For 8 films that contain arsenic, we calculated the surface energy, band gap and mean nearest-neighbour distance with PBE, using Quantum ESPRESSO. The results are collected in the following table.

```
crystal           crystal structure   film  surface energy (J/m²)  band gap (eV)  mean nearest-neighbour distance (Å)
InAs(110)               zinc blende  8.7 Å                  0.438          0.773                               2.6585
Pd2PbAs2(100)                P4/nmm  8.8 Å                  0.507          0.000                               2.6282
AlGa2As2N(100)                I-4m2  5.7 Å                  0.661          0.000                               2.2139
BaNiCuAs2(100)                I-4m2  8.4 Å                  0.619          0.000                               2.5484
GaInAsP(010)                     Cm  6.2 Å                  0.585          0.530                               2.4532
AlIn2AsP2(11-20)               P3m1  4.2 Å                  0.492          1.896                               2.4410
MgCuAs(001)                  P4/nmm  6.3 Å                  0.556          0.000                               2.6841
NbAs2(010)                     C2/m  5.1 Å                  1.566          0.000                               2.6062
```

The surface energy and the band gap tend to move in opposite directions: where the surface energy is higher, the band gap is usually smaller. An exception: GaInAsP(010) has a surface energy of 0.585 J/m² and Pd2PbAs2(100) one of 0.507 J/m², so the surface energy of GaInAsP(010) is higher. Even so, the band gap of GaInAsP(010) (0.530 eV) is larger than that of Pd2PbAs2(100) (0.000 eV). The surface energy is highest for NbAs2(010) (1.566 J/m²) and lowest for InAs(110) (0.438 J/m²).